Below are mean nearest-neighbour distance and surface energy of 11 films that contain manganese. None of the values is measured. They were computed in UPET with PET-OMat-S.

```
crystal         crystal structure   film  mean nearest-neighbour distance (Å)  surface energy (J/m²)
MnCdTe2(11-20)              P-3m1  4.2 Å                               2.8633                  0.036
MnTe(11-20)             NiAs type  8.4 Å                               2.7568                  0.412
MnAlAu2(110)              Heusler  4.5 Å                               2.7256                  0.878
NaMnP(100)                 P4/nmm  9.4 Å                               2.5030                  0.941
MnO(110)                rock salt  9.4 Å                               2.1569                  1.350
MnAl2Cu(110)               P4/mmm  6.0 Å                               2.5696                  1.499
Mn2Al5(100)                P4/mbm  8.8 Å                               2.5894                  1.539
MnGaNi2(100)               I4/mmm  3.8 Å                               2.4377                  1.730
MnAl(110)                  P4/mmm  3.9 Å                               2.6067                  1.792
MnFe2Ni(110)                 Pmmm  4.1 Å                               2.4077                  2.301
MnFe2(0001)                 P-3m1  7.1 Å                               2.3198                  2.788
```

Sorting by mean nearest-neighbour distance roughly reverses the order by surface energy. The crystals with a larger mean nearest-neighbour distance mostly show a lower surface energy. MnAl(110) and MnO(110) form an exception. MnAl(110) has a larger mean nearest-neighbour distance (2.6067 Å against 2.1569 Å). Its surface energy is higher all the same (1.792 J/m² against 1.350 J/m²). One more case is Mn2Al5(100) against NaMnP(100). For mean nearest-neighbour distance, Mn2Al5(100) has 2.5894 Å and NaMnP(100) has 2.5030 Å. For surface energy, Mn2Al5(100) has 1.539 J/m² and NaMnP(100) has 0.941 J/m². Mn2Al5(100) thus combines the larger mean nearest-neighbour distance with the higher surface energy. No crystal here exceeds MnCdTe2(11-20) in mean nearest-neighbour distance, at 2.8633 Å. None falls below MnO(110), at 2.1569 Å.